## Calculated change in volume per atom and distance to the site's neighbours of cobalt-doped crystals

The table below lists the change in volume per atom and distance to the site's neighbours of 15 cobalt-doped crystals, all calculated with EAM in LAMMPS 22 Jul 2025.

```
crystal   crystal structure                      defect  change in volume (%)  mean distance to neighbours (Å)
CuPd7                 Fm-3m  Co-doped, cell of 32 atoms                 -0.14                            2.721
FePd                   R-3m  Co-doped, cell of 32 atoms                 -0.05                            2.657
NiCu                 P4/mmm  Co-doped, cell of 32 atoms                  0.04                            2.522
TiPt3            Cu3Au type  Co-doped, cell of 32 atoms                 -0.95                            2.752
AlPt                  P2_13  Co-doped, cell of 64 atoms                 -0.40                            2.600
Fe3Ni13               P-6m2  Co-doped, cell of 48 atoms                  0.03                            2.502
Ag                      fcc  Co-doped, cell of 27 atoms                 -1.28                            2.842
Al4CuPt3                 R3  Co-doped, cell of 32 atoms                 -0.12                            2.592
Ti2PdPt9             P4/mmm  Co-doped, cell of 24 atoms                 -1.23                            2.751
Ni                      fcc  Co-doped, cell of 27 atoms                  0.08                            2.491
CuPt7                 Fm-3m  Co-doped, cell of 32 atoms                  0.03                            2.731
Al2Pt          antifluorite  Co-doped, cell of 24 atoms                 -0.49                            2.490
Cu                      fcc  Co-doped, cell of 27 atoms                 -0.16                            2.546
Pd                      fcc  Co-doped, cell of 27 atoms                 -0.77                            2.721
FeNi4                  I4/m  Co-doped, cell of 30 atoms                  0.06                            2.500
```

Crystals with a larger distance to the site's neighbours mostly show a smaller change in volume per atom, although not every pair need follow this. Co-doped CuPt7 and Co-doped Al2Pt run against this pattern. Co-doped CuPt7 has the larger distance to the site's neighbours (2.731 Å vs. 2.490 Å), and still its change in volume per atom, 0.03 %, is larger than the -0.49 % found for Co-doped Al2Pt. Co-doped Ni has the largest change in volume per atom in the table, at 0.08 %, and Co-doped Ag has the smallest change in volume per atom, at -1.28 %.